Films with (010) faces and their band gap, electron affinity and ionisation energy

Using VASP 6.6.1 at the HSEsol level, we obtain the band gap, electron affinity and ionisation energy for 9 films with (010) faces. The table below summarizes them. Before these calculations, we relax the crystal structures with HSE06.

```
crystal	crystal structure	film	band gap (eV)	electron affinity (eV)	ionisation energy (eV)
Ga2O3(010)	Pbcn	5.0 Å	2.87	4.765	7.63
Sr2MgSb2(010)	Cmc2_1	8.8 Å	1.33	2.067	3.39
InAlN2(010)	Pna2_1	6.6 Å	2.40	3.831	6.23
Al4Sb2AsP(010)	Cm	10.4 Å	1.22	4.380	5.60
NbAlO4(010)	P2_12_12	4.9 Å	4.13	3.525	7.66
KTlO(010)	C2/m	5.4 Å	1.50	2.156	3.65
Al4GaAsP4(010)	Cm	5.8 Å	1.04	4.982	6.02
CaAl2O4(010)	P2_1/m	7.5 Å	5.37	1.050	6.42
Mg6Se5S(010)	C2/m	17.2 Å	1.99	3.545	5.54
```

On the whole, the band gap grows with the ionisation energy, although the trend admits exceptions. Al4GaAsP4(010) and KTlO(010) depart from the trend. With an ionisation energy of 6.02 eV, Al4GaAsP4(010) exceeds KTlO(010) (3.65 eV), yet the band gap of Al4GaAsP4(010), 1.04 eV, is smaller than that of KTlO(010), 1.50 eV.

CaAl2O4(010) shows the largest band gap in the table (5.37 eV), while Al4GaAsP4(010) shows the smallest (1.04 eV). Averaged over the 4 crystals that contain oxygen, the band gap is 3.47 eV. For the rest of the table it is 1.60 eV.